### Calculated Fermi velocity and density of states near the Fermi level of crystals that contain germanium

Below are the Fermi velocity and density of states near the Fermi level of 12 crystals that contain germanium. All values come from PW91 calculations run in VASP. As input, the calculations used structures previously relaxed with PBEsol.

| crystal | structure | mean Fermi velocity (×10⁵ m/s) | DOS within 0.2 eV of the Fermi level (states/eV per atom) |
|---|---|---|---|
| WSiGe | I4mm | 5.0 | 0.152 |
| LiGe | Immm | 6.6 | 0.177 |
| SiGeSn2 | R3m | 4.9 | 0.185 |
| WGe2 | I4/mmm | 4.6 | 0.268 |
| Ni2SiGe | Pmm2 | 5.9 | 0.310 |
| NbSiGeC | P3m1 | 5.8 | 0.347 |
| ZrHfSiGe | Pmmm | 4.2 | 0.415 |
| ZrTiSiGe | Pmmm | 4.0 | 0.521 |
| TaGe2Sb | R3m | 3.8 | 0.557 |
| TiNbGe2 | Cmmm | 4.0 | 0.583 |
| NiGe | R-3m | 4.4 | 0.655 |
| ZrVSiGe | Pmm2 | 3.1 | 0.853 |

For density of states near the Fermi level, the range runs from 0.152 states/eV per atom for WSiGe up to 0.853 states/eV per atom for ZrVSiGe. In general, the Fermi velocity is lower where the density of states near the Fermi level is higher, with some exceptions. For NiGe and ZrTiSiGe, things go the other way: NiGe leads in density of states near the Fermi level with 0.655 states/eV per atom against 0.521 states/eV per atom, but its Fermi velocity is higher, at 4.4 ×10⁵ m/s compared with 4.0 ×10⁵ m/s. The 3 crystals that contain zirconium have a mean density of states near the Fermi level of 0.596 states/eV per atom, and the others one of 0.359 states/eV per atom.